# Crystals of space group P3m1 that contain nitrogen, formation energy and volume per atom from calculation

For 8 crystals of space group P3m1 that contain nitrogen, formation energy and volume per atom were computed at the PET-OMAD-S level using UPET and are summarized in the table.

```
crystal	formation energy (eV/atom)	volume per atom (Å³)
Al4Ga2Sb5N	0.02	25.9
Ga3SbPN	-0.03	19.4
GaIn5N6	-0.08	14.8
Ti8VAlC3N3	-1.16	11.3
WSiN2	-0.70	10.4
YSc2Al3N6	-1.56	10.2
B4PN3	-0.76	7.1
B8PN7	-0.95	6.6
```

The data show a general trend of formation energy rising with volume per atom. Ti8VAlC3N3 deviates from this trend: its volume per atom (11.3 Å³) exceeds that of B4PN3 (7.1 Å³), yet its formation energy (−1.16 eV/atom) is lower than that of B4PN3 (−0.76 eV/atom).

The formation energy of Al4Ga2Sb5N, 0.02 eV/atom, is the maximum of the set. The minimum, −1.56 eV/atom, belongs to YSc2Al3N6. For the subset of 3 crystals that contain gallium, the mean formation energy is −0.03 eV/atom. For the remaining crystals it is −1.03 eV/atom.